Table of surface energy and electron affinity for films that contain mercury

Below, the surface energy and electron affinity are listed for 10 films that contain mercury. These values were obtained from calculations with PBE in Quantum ESPRESSO.

<table>
<tr><th>crystal</th><th>crystal structure</th><th>film</th><th>surface energy (J/m²)</th><th>electron affinity (eV)</th></tr>
<tr><td>HgSe(110)</td><td>zinc blende</td><td>15.5 Å</td><td>0.13</td><td>5.17</td></tr>
<tr><td>HgTe(110)</td><td>zinc blende</td><td>14.1 Å</td><td>0.11</td><td>4.66</td></tr>
<tr><td>Zn3HgS4(010)</td><td>Cm</td><td>5.9 Å</td><td>0.30</td><td>4.02</td></tr>
<tr><td>ZnHg4Se5(11-20)</td><td>R3m</td><td>6.5 Å</td><td>0.16</td><td>4.61</td></tr>
<tr><td>ZnHgSe2(11-20)</td><td>P3m1</td><td>6.3 Å</td><td>0.15</td><td>4.29</td></tr>
<tr><td>Cd4HgTe5(100)</td><td>Imm2</td><td>7.0 Å</td><td>0.20</td><td>3.94</td></tr>
<tr><td>Hg2SeS(11-20)</td><td>P3m1</td><td>6.5 Å</td><td>0.12</td><td>4.57</td></tr>
<tr><td>ZnHg4Te5(100)</td><td>I-4m2</td><td>9.3 Å</td><td>0.12</td><td>4.32</td></tr>
<tr><td>CdHg4Te5(100)</td><td>I-4m2</td><td>7.1 Å</td><td>0.16</td><td>4.24</td></tr>
<tr><td>Cd5HgS6(010)</td><td>Cm</td><td>6.3 Å</td><td>0.37</td><td>4.29</td></tr>
</table>

The largest electron affinity in the table is found for HgSe(110) (5.17 eV), and the smallest for Cd4HgTe5(100) (3.94 eV). The electron affinity and the surface energy broadly run in opposite directions: the crystals with a larger electron affinity mostly have a lower surface energy. This does not hold for ZnHg4Se5(11-20) and ZnHg4Te5(100). The electron affinity of ZnHg4Se5(11-20) is larger (4.61 eV against 4.32 eV), but its surface energy is higher, at 0.16 J/m² against 0.12 J/m². A mean electron affinity of 4.66 eV is found for the 4 crystals that contain selenium, compared with 4.25 eV for the rest.